## Table of band gap, lattice parameter b and lattice parameter a for crystals of space group P2

For 11 crystals of space group P2, band gap, lattice parameter b and lattice parameter a were computed at the LDA level with CP2K, as listed below.

\begin{tabular}{lrrr}
\hline
crystal & band gap (eV) & b (Å) & a (Å) \\
\hline
Al2Ga2AsPN2 & 0.000 & 4.9304 & 4.965 \\
NiCu2Ag & 0.000 & 5.2575 & 4.412 \\
SiGeCO6 & 4.916 & 5.3042 & 4.780 \\
ZrTi2GeO8 & 2.671 & 5.3220 & 5.314 \\
Mg5ZnSeS5 & 2.676 & 5.6336 & 5.637 \\
ZrSiO4 & 4.452 & 5.7284 & 5.505 \\
Si4GeSn3 & 0.000 & 5.8183 & 5.783 \\
GaSiGeO6 & 0.000 & 5.9010 & 5.211 \\
ZrMoSi4 & 0.000 & 6.5596 & 4.745 \\
ZnPb5SeS5 & 0.484 & 6.9201 & 4.165 \\
ZrTiSn2S8 & 0.000 & 7.1731 & 5.619 \\
\hline
\end{tabular}

The lattice parameter a is largest for Si4GeSn3 at 5.783 Å and smallest for ZnPb5SeS5 at 4.165 Å. Sorting by lattice parameter b gives no recognizable pattern in lattice parameter a.

The band gaps here come from LDA, which usually gives values smaller than those measured.